Below are density and volume per atom of 16 crystals of two elements, calculated with MACE-MPA-0+D3(BJ) using MACE. The mean atomic mass is not a computed result, it follows from the formula.

| crystal | density (g/cm³) | volume per atom (Å³) | mean atomic mass (u) |
|---|---|---|---|
| AgBr (wurtzite) | 5.18 | 30.1 | 93.89 |
| HfS2 (CdI2 type) | 6.22 | 21.6 | 80.87 |
| GaSe (P6_3mc) | 5.00 | 24.7 | 74.35 |
| BaBr2 (Pnma) | 4.88 | 33.7 | 99.05 |
| YI3 (C2/m) | 4.63 | 42.1 | 117.40 |
| BiSe (P-3m1) | 8.15 | 29.3 | 143.98 |
| GeS2 (P4_2/nmc) | 3.44 | 22.0 | 45.58 |
| AgCl (P6_3/mmc) | 4.73 | 25.2 | 71.66 |
| BaS2 (C2/c) | 3.79 | 29.4 | 67.15 |
| TiO2 (Pbca) | 4.07 | 10.9 | 26.62 |
| GeS2 (P3_221) | 3.37 | 22.4 | 45.58 |
| MgBr2 (CdI2 type) | 3.89 | 26.2 | 61.37 |
| BaI2 (CdI2 type) | 4.32 | 50.1 | 130.38 |
| MgSe (wurtzite) | 3.29 | 26.1 | 51.64 |
| AgCl (Cmcm) | 5.91 | 20.1 | 71.66 |
| GaS (P6_3mc) | 3.83 | 22.1 | 50.89 |

Crystals with a higher density mostly have a higher mean atomic mass too. AgCl (Cmcm) breaks the pattern relative to BaI2, with a higher density (5.91 g/cm³ vs 4.32 g/cm³) but a lower mean atomic mass (71.66 u vs 130.38 u). BaI2 is less dense than AgCl (Cmcm) even though its atoms are heavier, because they take up more room: 50.1 Å³ per atom against 20.1 Å³. Density is mean atomic mass over volume per atom, so the larger volume outweighs the extra mass. MgSe and TiO2 go against the trend too. The density is higher for TiO2 (4.07 g/cm³ against 3.29 g/cm³), but the mean atomic mass of TiO2 is lower (26.62 u against 51.64 u). More room per atom explains it: 26.1 Å³ for MgSe against 10.9 Å³ for TiO2. As density is mean atomic mass divided by volume per atom, this outweighs the heavier atoms of MgSe.